Calculated distance to the site's neighbours and density of states near the Fermi level of point defects in crystals that contain tin

The table below lists the distance to the site's neighbours and density of states near the Fermi level of 12 point defects in crystals that contain tin, all calculated with PBEsol in GPAW.

```
crystal      crystal structure                      defect  mean distance to neighbours (Å)  DOS within 0.4 eV of the Fermi level (states/eV per atom)
Ge4Sn                      R3m  As-doped, cell of 30 atoms                             2.50                                                       0.14
Si5Ge3Sn3C5                 Pm                       10% B                             1.91                                                       0.14
SiGe2Sn                   P3m1  Bi-doped, cell of 36 atoms                             2.69                                                       0.15
Si2Ge5Sn                  P3m1  As-doped, cell of 32 atoms                             2.52                                                       0.15
Ge5Sn3                      Pm                    16.7% Ga                             2.49                                                       0.16
Ge3Sn2C                   P3m1   N-doped, cell of 24 atoms                             1.96                                                       0.19
Ge3Sn                     P3m1                     16.7% P                             2.52                                                       0.19
GeSn3C2                 P6_3mc                    5.56% Ga                             2.15                                                       0.21
LiCdSn                P6_3/mmc                      25% Zn                             2.72                                                       0.22
Cu3Sn                     Pmmn                      25% Bi                             2.82                                                       0.25
Cu5Sn2Te7                   C2                      20% In                             2.82                                                       0.32
Ga5GeSn2                  P3m1                      20% As                             2.83                                                       0.36
```

- Compare Cu3Sn with 25% Bi with Ga5GeSn2 with 20% As. Their distances to the site's neighbours are almost equal, 2.82 Å and 2.83 Å, while their densities of states near the Fermi level differ clearly: 0.25 states/eV per atom against 0.36 states/eV per atom.
- On the whole, a larger distance to the site's neighbours goes with a higher density of states near the Fermi level in this table.
- Check Bi-doped SiGe2Sn and GeSn3C2 with 5.56% Ga for yourself. Bi-doped SiGe2Sn has the larger distance to the site's neighbours (2.69 Å, against 2.15 Å for GeSn3C2 with 5.56% Ga), yet its density of states near the Fermi level (0.15 states/eV per atom) is lower than that of GeSn3C2 with 5.56% Ga (0.21 states/eV per atom).